Table contents: band gaps of 10 crystals that contain potassium, from LAK calculations performed with VASP. Geometries were taken from a preceding r2SCAN relaxation. The mean atomic mass is not a calculated quantity. It follows directly from the chemical formula.

| crystal | mean atomic mass (u) | band gap (eV) |
|---|---|---|
| K3SeO4F (I4/mcm) | 31.03 | 4.89 |
| KSrNb2O6 (P4/mmm) | 40.85 | 0.00 |
| K2InAuCl6 (Fm-3m) | 60.27 | 0.33 |
| KGaTeO (Pmm2) | 63.10 | 0.00 |
| K3I2Cl (P-3m1) | 67.76 | 4.26 |
| K3MoBr6 (Fm-3m) | 69.27 | 2.66 |
| KHf2BiO6 (P4/mmm) | 70.11 | 2.77 |
| KBiS2 (R-3m) | 78.05 | 2.11 |
| K3Ag3Bi2 (P-6m2) | 107.36 | 0.00 |
| KLiSn4I10 (I422) | 111.87 | 1.82 |

Within this table, mean atomic mass does not follow band gap in any evident way.